### Comparing crystals of two elements by effective electron mass, refractive index and band gap

None of the numbers below were measured. The effective electron mass, refractive index and band gap of these 7 crystals of two elements were calculated with PBE in Quantum ESPRESSO. Mean atomic masses need no calculations of this kind, since the formula fixes them.

| crystal | electron mass (mₑ) | long-wavelength refractive index | mean atomic mass (u) | band gap (eV) |
|---|---|---|---|---|
| Li3Sb (P6_3/mmc) | 0.285 | 2.9 | 35.65 | 0.50 |
| BeSe (zinc blende) | 0.353 | 2.5 | 43.99 | 2.67 |
| MgTe (wurtzite) | 0.172 | 2.4 | 75.95 | 2.37 |
| AlN (zinc blende) | 0.376 | 2.2 | 20.49 | 3.31 |
| SrH2 (Pnma) | 0.621 | 2.0 | 29.88 | 3.14 |
| KH (rock salt) | 0.524 | 1.7 | 20.05 | 3.44 |
| SrF2 (Pnma) | 0.484 | 1.5 | 41.87 | 6.99 |

Look down the table and a trend appears: crystals whose refractive index is higher usually have a band gap that is smaller. BeSe and MgTe go against this trend. BeSe has the higher refractive index (2.5 against 2.4), yet its band gap is larger, at 2.67 eV against 2.37 eV. Li3Sb has the highest refractive index in the table, at 2.9, and SrF2 the lowest, at 1.5.